For 10 crystals of three elements, we compute the elastic constant C13, volume per atom and band gap with HSE06, using VASP 6.6.1, and collect the results in the table below.

| crystal | structure | C13 (GPa) | volume per atom (Å³) | band gap (eV) |
|---|---|---|---|---|
| ScInS2 | R-3m | 29 | 22.8 | 0.8 |
| CsZnAs | P-6m2 | 10 | 31.0 | 1.1 |
| B2SbAs | P-4m2 | 67 | 15.7 | 1.2 |
| AlAgTe2 | P-4m2 | 37 | 30.8 | 1.4 |
| CsZnP | P-6m2 | 8 | 28.6 | 1.5 |
| Cd2SeS | I-42d | 49 | 27.2 | 1.8 |
| AgGaS2 | P3m1 | 47 | 18.9 | 1.8 |
| AlCuTe2 | I-42d | 44 | 27.7 | 2.2 |
| YBiO3 | P-3m1 | 102 | 14.3 | 3.2 |
| LaAlO3 | R-3c | 94 | 10.8 | 5.5 |

YBiO3 has the highest elastic constant C13 in the table (102 GPa), and CsZnP has the lowest elastic constant C13 (8 GPa). Crystals with a higher elastic constant C13 tend to have a smaller volume per atom. Compared with ScInS2, AlCuTe2 goes against the trend. It has a higher elastic constant C13, 44 GPa instead of 29 GPa, and still its volume per atom of 27.7 Å³ is larger than the 22.8 Å³ of ScInS2.